Band gaps calculated for crystals that contain lead

The table summarizes the band gaps computed for 8 crystals that contain lead, using the r2SCAN method as implemented in GPAW. The crystal structures were not relaxed in these calculations but taken from a prior relaxation with PBE. Mean atomic masses were obtained from the formulae rather than from the calculations.

```
crystal	structure	mean atomic mass (u)	band gap (eV)
GePbC2	P6_3mc	76	0.197
Ge2SnPb3	P3m1	148	0.000
Mo5Ge6Pb	P3m1	94	0.000
ScTaPb2O6	Pmm2	74	2.916
BaTi2PbO6	P4mm	54	2.211
BaTi2PbO6	P4/mmm	54	2.226
TaPbSe2	P-6m2	137	0.000
Pb6SeS5	C2/m	124	0.632
```

A mean band gap of 2.451 eV is found for the 3 crystals that contain oxygen, and of 0.166 eV for the others. A broad inverse correlation between mean atomic mass and band gap is observed, with a higher mean atomic mass mostly going together with a smaller band gap. An exception is provided by ScTaPb2O6 and BaTi2PbO6 (P4mm): ScTaPb2O6 has the higher mean atomic mass (74 u against 54 u), yet its band gap is larger (2.916 eV against 2.211 eV).